# Mean nearest-neighbour distance, density of states near the Fermi level and surface energy computed for films that contain nitrogen

For 9 films that contain nitrogen we compute the mean nearest-neighbour distance, density of states near the Fermi level and surface energy with PBE, using VASP, and collect the results in the table below.

| crystal | crystal structure | film | mean nearest-neighbour distance (Å) | DOS within 0.2 eV of the Fermi level (states/eV per atom) | surface energy (J/m²) |
|---|---|---|---|---|---|
| Zr4Hf2C3N3(100) | C2/m | 9.8 Å | 2.199 | 0.43 | 3.109 |
| Hf2TiCN2(10-10) | P-3m1 | 11.0 Å | 2.117 | 0.37 | 2.748 |
| TaNb3V2N6(10-10) | P-62m | 4.3 Å | 2.037 | 0.85 | 2.723 |
| NbVN2(11-20) | P-6m2 | 5.7 Å | 2.004 | 0.75 | 2.721 |
| Re2N(10-10) | P6_3/mmc | 9.9 Å | 2.142 | 0.55 | 2.669 |
| TaNbN(100) | P4/nmm | 4.7 Å | 2.079 | 0.80 | 2.403 |
| ZrHf2CN2(010) | Imm2 | 9.2 Å | 2.197 | 0.23 | 1.493 |
| ZrTi4N5(001) | I4/m | 4.3 Å | 2.094 | 0.50 | 1.263 |
| Ti2NbN3(010) | Immm | 4.3 Å | 2.109 | 0.59 | 1.244 |

The table shows a general tendency for the mean nearest-neighbour distance to drop as the density of states near the Fermi level grows. Compare Zr4Hf2C3N3(100) with Hf2TiCN2(10-10). The density of states near the Fermi level of Zr4Hf2C3N3(100) is higher (0.43 states/eV per atom against 0.37 states/eV per atom), while its mean nearest-neighbour distance is larger (2.199 Å against 2.117 Å). For the mean nearest-neighbour distance, Zr4Hf2C3N3(100) marks the upper end of the table at 2.199 Å, and NbVN2(11-20) marks the lower end at 2.004 Å.